# Computed ionisation energy, minimum direct gap and electron affinity for films that contain bismuth

The ionisation energy, minimum direct gap and electron affinity reported here for 7 films that contain bismuth are calculated values. I obtained them with HSE03, as implemented in VASP 6.6.1, and list them in the table. The structures used here had been relaxed with PBE in advance.

```
crystal         crystal structure                     film  ionisation energy (eV)  minimum direct gap (eV)  electron affinity (eV)
CsRb2Bi(0001)                   –  12 Å, Cs at the surface                    2.12                      0.5                   1.781
NaLi2Bi(0001)                   –   8 Å, Na at the surface                    2.13                      0.4                   1.774
Rb2KBi(0001)                    –   12 Å, K at the surface                    2.59                      0.5                   2.230
Li3Bi(0001)                     –   8 Å, Li at the surface                    3.30                      1.3                   2.021
TlBiSe2(11-20)               R-3m                   10.8 Å                    4.63                      0.6                   4.268
NaBiS2(100)                  Fdd2                    8.1 Å                    5.26                      2.4                   2.954
CdBiS2Br(100)                C2/m                   13.2 Å                    5.52                      1.4                   4.168
```

On the whole, the minimum direct gap rises with the ionisation energy: where the ionisation energy is higher, the minimum direct gap is mostly larger too. The trend breaks down for NaLi2Bi(0001) relative to CsRb2Bi(0001). Its ionisation energy is higher, at 2.13 eV against 2.12 eV, but its minimum direct gap is smaller, at 0.4 eV against 0.5 eV. I find the highest ionisation energy for CdBiS2Br(100) (5.52 eV) and the lowest ionisation energy for CsRb2Bi(0001) (2.12 eV).